Below are 8 crystals that contain germanium. Their formation energy, volume per atom and density come from calculations with PBE+D3(BJ) in VASP. The mean atomic mass follows from the formula alone. It is not a result of the calculations.

| crystal | formation energy (eV/atom) | volume per atom (Å³) | density (g/cm³) | mean atomic mass (u) |
|---|---|---|---|---|
| SrGe2 (CdI2 type) | -0.555 | 25.10 | 5.136 | 77.63 |
| GeSnO4 (C2) | -1.444 | 18.64 | 3.791 | 42.56 |
| BaGeAs2 (P3m1) | -0.068 | 33.13 | 4.509 | 89.95 |
| CaGe2 (CdI2 type) | -0.531 | 22.69 | 4.521 | 61.78 |
| Ga4GeTe7 (P-3m1) | -0.170 | 25.88 | 6.654 | 103.73 |
| GeSn4Se5S5 (P3m1) | -0.380 | 23.31 | 5.237 | 73.51 |
| GeSnSe4 (P2/m) | -0.242 | 23.81 | 5.895 | 84.54 |
| ZrTaGe2O8 (Pmm2) | -2.205 | 10.79 | 6.994 | 45.45 |

Crystals with a higher mean atomic mass mostly have a larger volume per atom as well. This is a trend, not a strict rule. An exception is Ga4GeTe7. Its mean atomic mass is higher than that of BaGeAs2, at 103.73 u against 89.95 u. Its volume per atom is smaller, though, at 25.88 Å³ against 33.13 Å³. BaGeAs2 has the largest volume per atom in the table, at 33.13 Å³. ZrTaGe2O8 has the smallest volume per atom, at 10.79 Å³.